The table lists 8 films with (110) faces with their mean nearest-neighbour distance and surface energy. All values were calculated with PBEsol in Quantum ESPRESSO.

```
crystal,crystal structure,film,mean nearest-neighbour distance (Å),surface energy (J/m²)
MoB(110),I4_1/amd,5.5 Å,2.038,3.170
NbP(110),I4_1md,7.0 Å,2.448,2.514
RuGe(110),CsCl type,8.5 Å,2.542,1.550
Ru(110),fcc,5.3 Å,2.552,3.260
KF(110),rock salt,16.9 Å,2.598,0.426
BaO(110),rock salt,9.8 Å,2.601,0.880
GaAgTe2(110),I-42d,8.9 Å,2.621,0.310
AlSb(110),zinc blende,8.7 Å,2.651,0.626
```

The surface energy and the mean nearest-neighbour distance tend to move in opposite ways. A higher surface energy usually comes with a smaller mean nearest-neighbour distance. Compare Ru(110) and NbP(110): surface energy 3.260 J/m² and 2.514 J/m², mean nearest-neighbour distance 2.552 Å and 2.448 Å. Here the crystal with the higher surface energy has the larger mean nearest-neighbour distance, against the trend. The surface energy is highest for Ru(110) (3.260 J/m²) and lowest for GaAgTe2(110) (0.310 J/m²).